Using VASP and PBE+D3(BJ), the density of states near the Fermi level and energy above the bulk were calculated for 8 single layers that contain sulfur, as listed in the table below.

```
crystal     DOS within 0.2 eV of the Fermi level (states/eV per atom)  energy above the bulk (J/m²)
TiMoS4                                                           0.55                         0.565
TaWSeS3                                                          0.49                         0.563
SiSnTe2S2                                                        0.35                         0.385
TaVS5                                                            0.25                         0.283
ReMo3Te3S5                                                       0.45                         0.626
ZrHfTaS6                                                         0.31                         0.462
VWS4                                                             0.51                         0.595
TaSnSeS3                                                         0.39                         0.394
```

In general, where the energy above the bulk is higher, the density of states near the Fermi level is higher too, with some exceptions. It does not hold for ReMo3Te3S5 and TiMoS4. Here the crystal with the higher energy above the bulk, ReMo3Te3S5 (0.626 J/m² against 0.565 J/m²), is also the one whose density of states near the Fermi level is lower (0.45 states/eV per atom against 0.55 states/eV per atom). Of all the crystals listed, ReMo3Te3S5 comes out with the highest energy above the bulk (0.626 J/m²), while TaVS5 has the lowest (0.283 J/m²). Averaged over the 4 crystals that contain tantalum, the energy above the bulk is 0.425 J/m². For the rest it is 0.543 J/m².